## Minimum direct gap and ionisation energy for a set of films with (11-20) faces: calculated values

The following table contains 6 films with (11-20) faces. For each, the minimum direct gap and ionisation energy were computed with WC in GPAW 26.7.0. The crystal structures used in these calculations had previously been relaxed with LDA.

```
crystal,crystal structure,film,minimum direct gap (eV),ionisation energy (eV)
Zn2AsBr(11-20),R3m,6.1 Å,1.502,5.376
Zn2TeSe(11-20),P3m1,8.2 Å,2.020,5.487
AlInAsP(11-20),R3m,4.1 Å,2.068,5.458
Si2Ge3Sn(11-20),P3m1,"4.0 Å, H-capped",2.106,4.853
ZnSiAsP(11-20),R3m,7.7 Å,0.847,5.191
B3SbAsP(11-20),P3m1,3.4 Å,1.421,5.253
```

The minimum direct gap ranges from 0.847 eV for ZnSiAsP(11-20) to 2.106 eV for Si2Ge3Sn(11-20). No clear relation between the minimum direct gap and the ionisation energy can be seen in this table.